# Table of mean nearest-neighbour distance and net spin moment per atom for crystals of the CsCl type

The table lists the mean nearest-neighbour distance and net spin moment per atom of 10 crystals of the CsCl type, which we calculate with PW91 in GPAW.

| crystal | mean nearest-neighbour distance (Å) | net moment per atom (μB) |
|---|---|---|
| TiCo | 2.58 | 0.4 |
| HfCo | 2.74 | 0.4 |
| FeCo | 2.47 | 2.3 |
| CoGe | 2.54 | 0.4 |
| CoPt | 2.61 | 1.2 |
| MnPd | 2.69 | 0.0 |
| MnZn | 2.59 | 1.4 |
| TiCu | 2.67 | 0.4 |
| TiAu | 2.84 | 0.5 |
| CoSi | 2.42 | 0.3 |

The mean nearest-neighbour distance does not follow the net spin moment per atom in any clear way in this set. TiAu has the largest mean nearest-neighbour distance in the table, 2.84 Å, and CoSi has the smallest mean nearest-neighbour distance, 2.42 Å.